## Computed effective hole mass, effective electron mass and band gap across crystals of space group P6_3/mmc

Runs with TASK in GPAW give the effective hole mass, effective electron mass and band gap of 7 crystals of space group P6_3/mmc shown below. All structures were relaxed with r2SCAN before these calculations. Mean atomic masses come from the chemical formulas, not from the calculations.

| crystal | mean atomic mass (u) | hole mass (mₑ) | electron mass (mₑ) | band gap (eV) |
|---|---|---|---|---|
| SrAl2Bi2 | 111.91 | 0.134 | 0.06 | 0.490 |
| SrAl2P2 | 40.71 | 0.266 | 0.41 | 0.808 |
| C | 12.01 | 0.378 | 0.35 | 3.660 |
| Na3Sb | 47.68 | 0.637 | 0.20 | 2.199 |
| ScN | 29.48 | 0.355 | 0.44 | 1.278 |
| SrAl2As2 | 58.29 | 0.238 | 0.32 | 0.937 |
| Ge | 72.63 | 0.072 | 0.12 | 0.451 |

As a rule, where the mean atomic mass is higher, the effective electron mass is smaller. Compare SrAl2P2 with C: the mean atomic mass of SrAl2P2 is higher at 40.71 u (against 12.01 u), but its effective electron mass of 0.41 mₑ is larger than the 0.35 mₑ of C. The largest effective electron mass belongs to ScN (0.44 mₑ), the smallest to SrAl2Bi2 (0.06 mₑ).